Results for crystals that contain sulfur: maximum zone-centre phonon frequency without LO shift, volume per atom, Debye temperature and Poisson's ratio

This section reports maximum zone-centre phonon frequency without LO shift, volume per atom, Debye temperature and Poisson's ratio of 11 crystals that contain sulfur, computed with PET-OMat-S in UPET 0.3.1.

| crystal | max. phonon at Γ, no LO shift (cm⁻¹) | volume per atom (Å³) | elastic Debye temperature (K) | Poisson's ratio |
|---|---|---|---|---|
| Co2NiS4 (C2/m) | 374.2 | 14.099 | 416.9 | 0.310 |
| ZnBe3SeS3 (R3m) | 604.5 | 16.590 | 505.4 | 0.234 |
| In2SN (R-3m) | 205.9 | 17.484 | 325.2 | 0.295 |
| Zn4CdS5 (R3m) | 331.8 | 21.323 | 317.4 | 0.305 |
| TiSnS4 (Imma) | 336.3 | 22.348 | 309.8 | 0.239 |
| NaSmS2 (P4/mmm) | 260.2 | 23.064 | 325.8 | 0.266 |
| LiInS2 (R3m) | 389.4 | 23.439 | 249.3 | 0.296 |
| Mg5SeS4 (Cm) | 359.2 | 23.820 | 328.0 | 0.344 |
| AlAgTeS (I2_12_12_1) | 394.4 | 26.266 | 205.8 | 0.341 |
| Hg4Te2SeS (P4/mmm) | 139.3 | 26.372 | 157.6 | 0.340 |
| NaGaHg2Se3S (Cm) | 311.7 | 28.259 | 160.9 | 0.352 |

There is a tendency for the volume per atom to be smaller in crystals whose Debye temperature is higher, with some exceptions. A counterexample is Mg5SeS4 against Zn4CdS5: its Debye temperature is higher (328.0 K against 317.4 K), but its volume per atom of 23.820 Å³ is larger than the 21.323 Å³ of Zn4CdS5. Of the crystals listed, NaGaHg2Se3S has the largest volume per atom, at 28.259 Å³, and Co2NiS4 the smallest, at 14.099 Å³. In2SN (Debye temperature 325.2 K) and Mg5SeS4 (Debye temperature 328.0 K) are nearly matched in Debye temperature. Their volumes per atom, 17.484 Å³ and 23.820 Å³, are not.